The following table gives Poisson's ratio, elastic constant C12 and density for 12 crystals that contain gallium. These are calculated values, obtained with tblite at the GFN1-xTB level.

| crystal | Poisson's ratio | C12 (GPa) | density (g/cm³) |
|---|---|---|---|
| Ga2InAsP2 (P3m1) | 0.2944 | 46 | 4.6 |
| Al2GaIn4P7 (R3m) | 0.3185 | 52 | 3.9 |
| Al4Ga3As3P4 (R3m) | 0.2769 | 44 | 3.6 |
| Sc2Ga5InN8 (P-42m) | 0.3184 | 81 | 5.8 |
| AlGa7As6N2 (R3) | 0.2746 | 51 | 5.5 |
| Al3GaAs3P (R3m) | 0.2937 | 45 | 3.8 |
| GaInP2 (P3m1) | 0.3010 | 49 | 4.2 |
| MgGa4CdO8 (F-43m) | 0.3482 | 81 | 5.6 |
| Ga2InP3 (P6_3mc) | 0.2914 | 50 | 4.1 |
| Ga3InO6 (R3) | 0.4173 | 109 | 6.3 |
| AlGa3O6 (R3) | 0.4171 | 127 | 5.3 |
| Al3GaP4 (P-43m) | 0.2594 | 41 | 2.6 |

Crystals whose elastic constant C12 is higher mostly show a higher Poisson's ratio as well. Compare AlGa7As6N2 with Ga2InAsP2: elastic constant C12 51 GPa against 46 GPa, Poisson's ratio 0.2746 against 0.2944. Here the higher elastic constant C12 comes with a lower Poisson's ratio, contrary to the tendency.